The table below lists the minimum direct gap, lattice parameter c, volume per atom and density of 6 crystals of space group I4/mcm that contain bromine, all calculated with r2SCAN in VASP 6.6.1.

```
crystal	minimum direct gap (eV)	c (Å)	volume per atom (Å³)	density (g/cm³)
KGe2Br5	2.45	14.22	30.95	3.916
KPb2Br5	3.49	14.47	32.18	5.502
KSn2Br5	2.82	14.68	32.44	4.326
Cs3ZnBr5	4.39	15.21	39.59	4.024
CsPbBr3	2.18	12.01	40.45	4.760
Cs3MgBr5	4.59	15.63	40.47	3.750
```

- As a rule, though not a strict one, the minimum direct gap increases along with the lattice parameter c.
- One departure concerns KSn2Br5 and KPb2Br5. With 14.68 Å, KSn2Br5 has a larger lattice parameter c than KPb2Br5 with 14.47 Å, but its minimum direct gap is smaller: 2.82 eV compared with 3.49 eV.
- Down the group, the lattice parameter c shows no steady trend: KGe2Br5 14.22 Å, KSn2Br5 14.68 Å, KPb2Br5 14.47 Å.